# Calculation record: elastic constant C44, minimum optical phonon frequency, mean nearest-neighbour distance and maximum zone-centre phonon frequency without LO shift of crystals of three elements

The table lists the calculated elastic constant C44, minimum optical phonon frequency, mean nearest-neighbour distance and maximum zone-centre phonon frequency without LO shift of 17 crystals of three elements. All values were obtained with SevenNet-0 in SevenNet 0.13.0.

```
crystal    structure  C44 (GPa)  min. optical phonon at Γ (cm⁻¹)  mean nearest-neighbour distance (Å)  max. phonon at Γ, no LO shift (cm⁻¹)
Nb6GaPt         Pm-3      38.06                               98                               2.6726                                 185.4
Al2PdRu       P4/mmm      58.99                               94                               2.6031                                 361.8
HfWN            P3m1      75.67                               86                               2.2153                                 501.1
NbCo4Mo        F-43m      66.42                               74                               2.4963                                 357.1
Nb2Mn3Mo        R-3m      41.16                               67                               2.6213                                 292.8
Al2CoPt      Heusler      55.72                               65                               2.5678                                 246.3
GaCuS2          P3m1      21.66                               65                               2.2647                                 372.4
Al2CuPt         P3m1      28.96                               62                               2.5023                                 405.0
Ir4Si3Ge          R3       9.04                               62                               2.4846                                 272.1
Cu3AgPt          R3m      30.44                               44                               2.5917                                 228.4
GaSbO4        P3_121      17.36                               31                               1.8633                                 802.8
KLaO2       P6_3/mmc      11.94                               30                               2.4650                                 461.0
Mg4Ta2Se9      P-3c1      10.49                               23                               2.5886                                 234.5
Co4GeAs        P-6m2       9.54                              -65                               2.3795                                 248.7
La2CuS4       I4/mmm      22.31                              -79                               2.5683                                 412.6
Tl2PBr        P4/mmm       5.41                              -91                               3.2075                                  98.0
Ca3PF3         Pm-3m      25.20                              -97                               2.6663                                 388.4
```

The elastic constant C44 is highest for HfWN, at 75.67 GPa, and lowest for Tl2PBr, at 5.41 GPa. The minimum optical phonon frequency and the elastic constant C44 tend to rise together: where the minimum optical phonon frequency is higher, the elastic constant C44 is mostly higher as well. Ir4Si3Ge and Ca3PF3 depart from this tendency. The minimum optical phonon frequency of Ir4Si3Ge is higher (62 cm⁻¹ against -97 cm⁻¹), but its elastic constant C44 is lower (9.04 GPa against 25.20 GPa). The comparison of GaCuS2 with Cu3AgPt gives a further exception. Although the minimum optical phonon frequency of GaCuS2 is higher (65 cm⁻¹ against 44 cm⁻¹), its elastic constant C44 is lower than that of Cu3AgPt (21.66 GPa against 30.44 GPa). For the 3 crystals that contain niobium, the mean elastic constant C44 is 48.55 GPa. The remaining entries average 27.34 GPa.

Imaginary phonon frequencies are reported in the table as negative values. Where they occur, the structure is not stable in this form.